## Crystals that contain lead compared by density and volume per atom

For 12 crystals that contain lead, the table gives density and volume per atom. Everything in it was computed with PBEsol in the unnamed plane-wave code. The values for mean atomic mass follow from the formula alone and weren't calculated.

```json
[
  {"crystal": "MgPb2TeO6", "structure": "Fm-3m", "density (g/cm³)": 8.7, "mean atomic mass (u)": 66.2, "volume per atom (Å³)": 12.7},
  {"crystal": "PbO2", "structure": "Pbcn", "density (g/cm³)": 9.7, "mean atomic mass (u)": 79.7, "volume per atom (Å³)": 13.7},
  {"crystal": "PbS2", "structure": "R-3m", "density (g/cm³)": 6.0, "mean atomic mass (u)": 90.4, "volume per atom (Å³)": 24.8},
  {"crystal": "PbO", "structure": "Cccm", "density (g/cm³)": 9.4, "mean atomic mass (u)": 111.6, "volume per atom (Å³)": 19.7},
  {"crystal": "CsPbBr3", "structure": "I4/mcm", "density (g/cm³)": 4.9, "mean atomic mass (u)": 116.0, "volume per atom (Å³)": 39.2},
  {"crystal": "PbS", "structure": "Cmcm", "density (g/cm³)": 7.9, "mean atomic mass (u)": 119.6, "volume per atom (Å³)": 25.2},
  {"crystal": "PbS", "structure": "P6_3mc", "density (g/cm³)": 7.6, "mean atomic mass (u)": 119.6, "volume per atom (Å³)": 26.3},
  {"crystal": "PbS", "structure": "rock salt", "density (g/cm³)": 7.7, "mean atomic mass (u)": 119.6, "volume per atom (Å³)": 25.7},
  {"crystal": "Ba3PbO", "structure": "Pm-3m", "density (g/cm³)": 6.7, "mean atomic mass (u)": 127.0, "volume per atom (Å³)": 31.7},
  {"crystal": "PbSe", "structure": "P4/nmm", "density (g/cm³)": 8.6, "mean atomic mass (u)": 143.1, "volume per atom (Å³)": 27.5},
  {"crystal": "PbTe2", "structure": "Imm2", "density (g/cm³)": 7.4, "mean atomic mass (u)": 154.1, "volume per atom (Å³)": 34.7},
  {"crystal": "Pb2Se", "structure": "Pn-3m", "density (g/cm³)": 6.2, "mean atomic mass (u)": 164.5, "volume per atom (Å³)": 43.8}
]
```

As a rule, a higher mean atomic mass goes along with a larger volume per atom in this table, though it doesn't hold for every pair. It doesn't hold for PbSe and CsPbBr3. With 143.1 u against 116.0 u, PbSe has the higher mean atomic mass of the two, yet its volume per atom (27.5 Å³) is smaller than that of CsPbBr3 (39.2 Å³).